Crystals of space group R3m: mean nearest-neighbour distance, density and elastic constant C11

In SevenNet, with SevenNet-0, the mean nearest-neighbour distance, density and elastic constant C11 were calculated for 9 crystals of space group R3m, and the table reports the results. From the formula alone follows the mean atomic mass, which is therefore not a calculated quantity.

```
crystal     mean atomic mass (u)  mean nearest-neighbour distance (Å)  density (g/cm³)  C11 (GPa)
MgZrNi2Sb2                    79                               2.6337              6.9        146
HfMoCN                        75                               2.1974             11.3        219
Zn2SeS                        60                               2.3923              4.6        104
Ga2Cd3O6                      52                               2.0966              6.3        125
GeSnCO                        55                               2.0963              5.9        162
AlGa4As4N                     62                               2.3235              4.8         67
HfTaVC2                       87                               2.1639             11.3        350
TaWCN                         98                               2.1819             14.7        260
Ga2In5As6P                    85                               2.5796              5.2         81
```

- At 350 GPa, the elastic constant C11 of HfTaVC2 is the highest in the set. That of AlGa4As4N, 67 GPa, is the lowest.
- The density and the elastic constant C11 tend to rise together: crystals with a higher density mostly show a higher elastic constant C11.
- With a density of 6.9 g/cm³, MgZrNi2Sb2 exceeds GeSnCO (5.9 g/cm³) in this respect, yet the elastic constant C11 of MgZrNi2Sb2, 146 GPa, is lower than that of GeSnCO, 162 GPa.
- Of the entries, 4 contain carbon, and their mean elastic constant C11 is 248 GPa, compared with 105 GPa for the remaining crystals.